## Calculated elastic constant C12 and formation energy of crystals of four elements

Calculations with PBEsol in the unnamed plane-wave code gave the elastic constant C12 and formation energy of 10 crystals of four elements. The table shows the results.

```
crystal            C12 (GPa)  formation energy (eV/atom)
Zr2TiMoN4 (P3m1)         158                      -1.239
TiAlCuW (F-43m)          150                       0.092
Sc3GaInN5 (R3m)          132                      -1.198
Al5InAsN5 (P3m1)          83                      -0.882
GaCd2AgS4 (I-42m)         59                      -0.587
Mg2AlAgS4 (I-42m)         58                      -1.103
InHgPSe (R3m)             40                      -0.224
ZrHfSi2S8 (I-4m2)         31                      -1.071
Li2GaInS4 (I-4)           31                      -1.002
Rb4VGaF12 (P-3m1)         14                      -2.835
```

Of all crystals here, Zr2TiMoN4 has the highest elastic constant C12, with 158 GPa. At the other end is Rb4VGaF12, with 14 GPa. In this set, the formation energy does not follow the elastic constant C12 in any clear way. The 3 crystals that contain nitrogen have a mean elastic constant C12 of 124 GPa. The others have a mean of 55 GPa.